## Defect formation energy and maximum shift of a host atom for a set of point defects in crystals that contain arsenic

Here you will find 6 point defects in crystals that contain arsenic, each with its defect formation energy and maximum shift of a host atom. None of these values are measured. They come from r2SCAN calculations run in VASP.

```
crystal,crystal structure,defect,defect formation energy (eV),max. shift of a host atom (Å)
GaIn5As5P,P3m1,"As vacancy (site 3 of 5), cell of 35 atoms",2.8,0.4
In2AsP,P-4m2,"In-on-P antisite, cell of 32 atoms",2.5,0.3
Ga7SbAs5P,R3m,"Sb interstitial, cell of 43 atoms",4.4,1.9
CeRhAs,Pnma,"As-on-Rh antisite, cell of 24 atoms",1.6,0.3
Ga2SbAs,P3m1,"Ga-on-As antisite, cell of 36 atoms",1.6,0.1
AlAs,wurtzite,"Li interstitial, cell of 49 atoms",0.8,0.1
```

The mean maximum shift of a host atom is 0.9 Å among the 3 crystals that contain phosphorus and 0.2 Å among the others. As a rule, the defect formation energy is higher where the maximum shift of a host atom is larger. This is a tendency, not a strict law.